Here we turn to 11 crystals of space group Pm that contain silicon. Their lattice parameter b and lattice parameter a, as listed in the table, come from calculations with RPBE performed in SIESTA.

| crystal | b (Å) | a (Å) |
|---|---|---|
| Ti3PdSi4 | 3.686 | 5.01 |
| Co2Pt2Si3Ge | 3.423 | 5.42 |
| NiPtSi2 | 3.491 | 5.45 |
| ZrNb3Si4 | 3.781 | 5.14 |
| Co2Ni2PtSi3 | 2.772 | 5.74 |
| ZrTa3Si4 | 3.820 | 5.09 |
| NiPtSi | 3.552 | 6.18 |
| PdPtSi2 | 3.549 | 5.70 |
| NiPd4PtSi3 | 3.464 | 6.49 |
| ZrHfSiGe | 3.897 | 5.38 |
| VCo2Ni2Si3 | 3.923 | 4.93 |

No crystal in the table exceeds NiPd4PtSi3 in lattice parameter a (6.49 Å), and none falls below VCo2Ni2Si3 (4.93 Å). A larger lattice parameter a generally goes along with a smaller lattice parameter b in this table. Counter to this trend, the lattice parameter a of NiPtSi (6.18 Å) is larger than that of Co2Pt2Si3Ge (5.42 Å), and yet the lattice parameter b of NiPtSi (3.552 Å) is larger than that of Co2Pt2Si3Ge (3.423 Å). In the case of ZrHfSiGe and Ti3PdSi4, the trend fails as well. With 5.38 Å, the lattice parameter a of ZrHfSiGe is larger than that of Ti3PdSi4 (5.01 Å), whereas the lattice parameter b of ZrHfSiGe, at 3.897 Å, is larger than the 3.686 Å of Ti3PdSi4. Taken together, the 6 crystals that contain platinum reach a mean lattice parameter a of 5.83 Å. For the remaining crystals the mean is 5.11 Å.